Table of calculated band gap, mean nearest-neighbour distance and surface energy: films with (110) faces that contain phosphorus

Listed below are 11 films with (110) faces that contain phosphorus together with their band gap, mean nearest-neighbour distance and surface energy. Each value comes from a calculation with PBEsol in GPAW.

| crystal | crystal structure | film | band gap (eV) | mean nearest-neighbour distance (Å) | surface energy (J/m²) |
|---|---|---|---|---|---|
| TaNbP2(110) | Pmm2 | 8.2 Å | 0.000 | 2.46 | 2.6 |
| BP(110) | zinc blende | 20.8 Å | 0.256 | 1.94 | 2.2 |
| WP(110) | I4_1md | 4.5 Å | 0.000 | 2.42 | 2.1 |
| RuP2(110) | Pnnm | 7.7 Å | 0.000 | 2.32 | 2.0 |
| RhPSe(110) | P2_13 | 8.2 Å | 0.000 | 2.29 | 1.9 |
| AlP(110) | zinc blende | 5.8 Å | 0.333 | 2.35 | 1.1 |
| ZnGeP2(110) | I-42d | 7.7 Å | 0.600 | 2.30 | 0.9 |
| GaP(110) | zinc blende | 9.7 Å | 0.896 | 2.36 | 0.9 |
| In3As2P(110) | C222_1 | 17.1 Å | 0.825 | 2.59 | 0.8 |
| InP(110) | zinc blende | 16.6 Å | 0.970 | 2.53 | 0.7 |
| MgGeP2(110) | I-42d | 4.1 Å | 1.338 | 2.29 | 0.7 |

The surface energy and the band gap mostly move in opposite directions. A crystal with a higher surface energy usually has a smaller band gap. Compare BP(110) and RhPSe(110): the surface energy is higher for BP(110) (2.2 J/m² as opposed to 1.9 J/m²), yet the band gap of BP(110) is larger, at 0.256 eV against 0.000 eV.